# Crystals that contain nickel: calculated Young's modulus and Poisson's ratio

The following table summarizes calculated Young's modulus and Poisson's ratio for 7 crystals that contain nickel. The calculations employed PET-OMat-S as implemented in UPET.

```
crystal            Young's modulus (GPa)  Poisson's ratio
NiCu4AgBi2 (Pm)                       69           0.3727
Fe2Co4Ni (C2/m)                      161           0.3408
SrNi2O6 (P-31m)                       92           0.3345
Ni7IrSi8 (Cm)                        184           0.3203
Al4NiCuIr2 (Cmmm)                    206           0.3015
CdNiSi2O6 (C2/c)                     134           0.2684
Mn2CoNi (Pmm2)                       235           0.2135
```

In general, the Poisson's ratio is lower where the Young's modulus is higher, although the relation is not strict. A counterexample is given by Ni7IrSi8 and CdNiSi2O6. With a Young's modulus of 184 GPa, Ni7IrSi8 exceeds CdNiSi2O6 (134 GPa) in this respect, but its Poisson's ratio, 0.3203, is higher than the 0.2684 found for CdNiSi2O6. Among the crystals considered, NiCu4AgBi2 has the highest Poisson's ratio (0.3727), while Mn2CoNi has the lowest (0.2135).